# Results for films that contain selenium: band gap and electron affinity

The table below gives the band gap and electron affinity of 6 films that contain selenium, as calculated with WC in Quantum ESPRESSO. All structures used here had first been relaxed with PBE.

| crystal | crystal structure | film | band gap (eV) | electron affinity (eV) |
|---|---|---|---|---|
| Al4TeSeC2(11-20) | – | 7 Å, Se at the surface | 0.9 | 4.1 |
| Lu2SeO2(0001) | – | 12 Å, Se at the surface | 1.0 | 5.0 |
| Bi2Sb2Te3Se3(010) | Cm | 8.4 Å | 1.1 | 4.1 |
| Pb2SeS(100) | Pmmn | 8.6 Å | 1.2 | 3.5 |
| CdPbTeSe(11-20) | R3m | 6.5 Å | 1.6 | 3.4 |
| Y2Si2SeO6(110) | – | 11 Å, Se at the surface | 3.8 | 2.6 |

The electron affinity and the band gap broadly run in opposite directions: the crystals with a larger electron affinity mostly have a smaller band gap. An exception is seen with Lu2SeO2(0001) and Al4TeSeC2(11-20): Lu2SeO2(0001) has the larger electron affinity (5.0 eV against 4.1 eV), yet its band gap (1.0 eV) is larger than that of Al4TeSeC2(11-20) (0.9 eV).